We use the unnamed code with PBEsol to calculate the c-axis phonon-limited resistivity at 300 K, density of states near the Fermi level and electron–phonon coupling constant of 6 crystals that contain cobalt. The table shows the results.

```
crystal,structure,c-axis phonon-limited resistivity at 300 K (μΩ cm),DOS within 0.2 eV of the Fermi level (states/eV per atom),electron–phonon coupling λ
NbCo2Ru,P4/mmm,13.93,1.02,0.51
TaCo2Ru,P4/mmm,13.85,1.01,0.44
TiCoSi,P-62m,56.49,0.72,0.42
Ta2Al3Co,R-3m,32.23,0.79,0.38
CoTe,NiAs type,20.45,0.79,0.37
Al3CoNiRu,P4mm,10.93,0.41,0.15
```

NbCo2Ru has the highest density of states near the Fermi level in the table (1.02 states/eV per atom), and Al3CoNiRu has the lowest density of states near the Fermi level (0.41 states/eV per atom). As a rule, the table shows a larger electron–phonon coupling constant for crystals whose density of states near the Fermi level is higher. CoTe does not follow this trend. Its density of states near the Fermi level is higher than that of TiCoSi (0.79 states/eV per atom against 0.72 states/eV per atom), but its electron–phonon coupling constant is smaller (0.37 against 0.42).